**Calculated density, volume per atom and density of states at the Fermi level for crystals that contain titanium**

Here we look at 7 crystals that contain titanium. The table shows their density, volume per atom and density of states at the Fermi level. We calculated these values with PBE, using the unnamed code. One caution applies here. Some of these crystals exist only on paper. Calculations of this kind do not tell us whether all of them can be made.

| crystal | density (g/cm³) | volume per atom (Å³) | DOS at the Fermi level (states/eV per atom) |
|---|---|---|---|
| TiN (rock salt) | 5.37 | 9.6 | 0.432 |
| Ti3PtSi3Ge (Pm) | 6.39 | 16.1 | 0.689 |
| TiNb (Pmmn) | 6.53 | 17.9 | 1.031 |
| ScTiIn2O6 (I4/m) | 5.69 | 12.2 | 0.247 |
| Ca2TiRuO6 (Fm-3m) | 4.57 | 11.8 | 0.226 |
| TiSi2 (Immm) | 4.06 | 14.2 | 0.466 |
| TiNbGe2 (Amm2) | 7.08 | 16.8 | 0.469 |

Which crystal has the highest density? The answer is TiNbGe2, with 7.08 g/cm³. The lowest density is found for TiSi2, with 4.06 g/cm³. A pattern appears when we sort by volume per atom. As the volume per atom becomes larger, the density mostly becomes higher. Some crystals may break the pattern. The trend has exceptions, and TiSi2 and TiN are one example. TiSi2 has a larger volume per atom than TiN (14.2 Å³ versus 9.6 Å³). Still, the density of TiSi2 is lower (4.06 g/cm³ versus 5.37 g/cm³). Density is the mean atomic mass divided by the volume per atom. Take the mass in u and the volume in Å³. Then multiply by 1.6605 to get g/cm³.